For 9 crystals of two elements, the table shows the maximum zone-centre phonon frequency without LO shift, shear modulus and bulk modulus. These were obtained from PET-MAD-S 1.6 calculations in UPET 0.3.1. Unlike the other columns, the mean atomic mass comes from the formula alone.

| crystal | structure | max. phonon at Γ, no LO shift (cm⁻¹) | shear modulus (GPa) | mean atomic mass (u) | bulk modulus (GPa) |
|---|---|---|---|---|---|
| Ge11Pb | P3m1 | 280 | 31.94 | 83.84 | 55.30 |
| SnSb7 | R-3 | 127 | 19.89 | 121.38 | 36.96 |
| NbMo | CsCl type | 205 | 60.88 | 94.43 | 150.88 |
| TaAs | I4_1md | 251 | 92.10 | 127.94 | 150.71 |
| FeSi | P2_13 | 468 | 133.92 | 41.97 | 215.93 |
| Ge5Pb3 | Cm | 243 | 22.06 | 123.09 | 48.04 |
| NbIr3 | Cu3Au type | 175 | 198.96 | 167.39 | 269.70 |
| SiGe9 | R3m | 387 | 37.74 | 68.18 | 64.12 |
| ZnCu6 | R-3m | 248 | 49.93 | 63.81 | 127.90 |

The maximum zone-centre phonon frequency without LO shift of FeSi is 468 cm⁻¹, the highest in the table. The maximum zone-centre phonon frequency without LO shift of SnSb7 is 127 cm⁻¹, the lowest. Most crystals with a higher mean atomic mass have a lower maximum zone-centre phonon frequency without LO shift. The rule is not strict. The tendency fails for TaAs and NbMo. Of the two, TaAs has the higher mean atomic mass, with 127.94 u against 94.43 u. But the maximum zone-centre phonon frequency without LO shift of TaAs is higher: 251 cm⁻¹ against 205 cm⁻¹.